**Values of volume per atom and Poisson's ratio for crystals that contain lithium**

The table below holds the volume per atom and Poisson's ratio of 10 crystals that contain lithium. All values were calculated with LDA in GPAW.

```
crystal        structure  volume per atom (Å³)  Poisson's ratio
Li2AlGaTe4           I-4                 28.36           0.3217
LiAgS               Cmcm                 17.27           0.3327
Li2Se       antifluorite                 16.92           0.2044
LiAlSi      half-Heusler                 16.74           0.1757
LiMg2Ag3           P-3m1                 16.19           0.3454
Li2InAu            F-43m                 16.06           0.3485
Li2AuPd          Heusler                 12.90           0.3719
Li4Zn4PN3          P-43m                 10.54           0.2509
Li2HF               C2/m                  7.77           0.1680
Li3HF2              C2/c                  7.77           0.1862
```

The Poisson's ratio does not follow the volume per atom in any clear way here.

LDA usually gives volumes slightly smaller than measured, and so densities slightly too high.